**Films that contain sulfur: calculated minimum direct gap and electron affinity**

In the table, calculated values of the minimum direct gap and electron affinity are given for 9 films that contain sulfur. The calculations were performed with VASP 6.6.1 at the TPSS level. Structural relaxation had been performed with r2SCAN before the calculations reported here.

| crystal | crystal structure | film | minimum direct gap (eV) | electron affinity (eV) |
|---|---|---|---|---|
| Pb2SeS(100) | P4/nmm | 6.4 Å | 1.2 | 3.7 |
| CsCSN(100) | Pnma | 8.2 Å | 4.4 | 1.1 |
| Pb5Se2S3(010) | Immm | 9.2 Å | 1.0 | 3.5 |
| ThSO(100) | P4/nmm | 3.9 Å | 3.6 | 3.1 |
| Cd3SeS2(010) | Imm2 | 18.8 Å | 1.3 | 4.5 |
| K2S(111) | antifluorite | 17.0 Å | 2.4 | 0.8 |
| CdPb2S3(100) | Immm | 8.0 Å | 1.9 | 3.1 |
| BeS(10-10) | wurtzite | 8.9 Å | 4.4 | 2.8 |
| Mg2SeS(100) | Pmmn | 9.4 Å | 1.4 | 3.5 |

The 4 crystals that contain selenium have a mean minimum direct gap of 1.2 eV, while the mean for the others is 3.3 eV. Where the electron affinity is larger, the minimum direct gap is mostly smaller. Cd3SeS2(010) goes against this: its electron affinity is larger than that of Pb5Se2S3(010) (4.5 eV against 3.5 eV), yet its minimum direct gap is larger (1.3 eV against 1.0 eV).